# Distance to the site's neighbours, change in volume per atom and density of states near the Fermi level of point defects in crystals that contain silicon from calculation

Calculations with GPAW 26.7.0 at the r2SCAN level yielded the distance to the site's neighbours, change in volume per atom and density of states near the Fermi level reported below for 9 point defects in crystals that contain silicon.

| crystal | crystal structure | defect | mean distance to neighbours (Å) | change in volume (%) | DOS within 0.4 eV of the Fermi level (states/eV per atom) |
|---|---|---|---|---|---|
| PdPtSi2 | Pmn2_1 | 25% Sb | 2.82 | 10.3 | 0.3 |
| Ti2WMoSi4 | Pmm2 | 25% Sb | 2.94 | 9.1 | 0.5 |
| Si5Ge2C3 | Cm | Bi-doped, cell of 30 atoms | 2.38 | 2.3 | 0.1 |
| Ti3Ta2Si3 | Ama2 | 25% Sc | 3.06 | 2.0 | 0.6 |
| Ti2Si3Ge | C222 | 16.7% Ga | 2.71 | 2.0 | 0.4 |
| NiSi | Pmmn | 25% Al | 2.41 | 1.4 | 0.2 |
| Ni4Si3Ge | Amm2 | 16.7% Al | 2.41 | 0.4 | 0.2 |
| Mo3Si | Pm-3n | 16.7% W | 2.84 | 0.3 | 0.4 |
| SrAg2Si2 | I4/mmm | 25% Cu | 2.50 | -3.5 | 0.3 |

A larger distance to the site's neighbours is mostly found in crystals whose density of states near the Fermi level is also higher. Not all pairs follow the trend. For Ti2Si3Ge with 16.7% Ga, the density of states near the Fermi level is higher than for PdPtSi2 with 25% Sb (0.4 states/eV per atom against 0.3 states/eV per atom), while the distance to the site's neighbours of Ti2Si3Ge with 16.7% Ga (2.71 Å) is smaller than that of PdPtSi2 with 25% Sb (2.82 Å).

Among the crystals in the table, Ti3Ta2Si3 with 25% Sc has the largest distance to the site's neighbours (3.06 Å), whereas Bi-doped Si5Ge2C3 has the smallest (2.38 Å). The 3 crystals that contain titanium have a mean distance to the site's neighbours of 2.90 Å, while the remaining ones average 2.56 Å.